**Crystals of space group Cm, calculated band gaps**

For 7 crystals of space group Cm, band gaps were calculated with rSCAN, using VASP 6.6.1. All geometries come from an earlier relaxation with PBEsol. Unlike the other columns, mean atomic mass needs no calculation beyond the formula.

```json
[
  {"crystal": "Y2ScBN4", "band gap (eV)": 2.042, "mean atomic mass (u)": 36.20},
  {"crystal": "In2SiGeO7", "band gap (eV)": 3.146, "mean atomic mass (u)": 40.21},
  {"crystal": "TaSi2C3", "band gap (eV)": 0.000, "mean atomic mass (u)": 45.53},
  {"crystal": "AlGa3In2P6", "band gap (eV)": 1.637, "mean atomic mass (u)": 54.30},
  {"crystal": "AlIn3As2P2", "band gap (eV)": 1.064, "mean atomic mass (u)": 72.90},
  {"crystal": "W2MoSi5Ge", "band gap (eV)": 0.000, "mean atomic mass (u)": 75.19},
  {"crystal": "Ge7Sn", "band gap (eV)": 0.000, "mean atomic mass (u)": 78.39}
]
```

Crystals with a higher mean atomic mass mostly have a smaller band gap. Compare AlIn3As2P2 and TaSi2C3: the mean atomic mass is higher for AlIn3As2P2 (72.90 u, against 45.53 u), but the band gap is larger (1.064 eV, against 0.000 eV). Averaged over the 3 crystals that contain indium, the band gap is 1.949 eV. The remaining crystals average 0.510 eV. These results say nothing about whether every listed crystal can be made, and some have never existed outside of paper.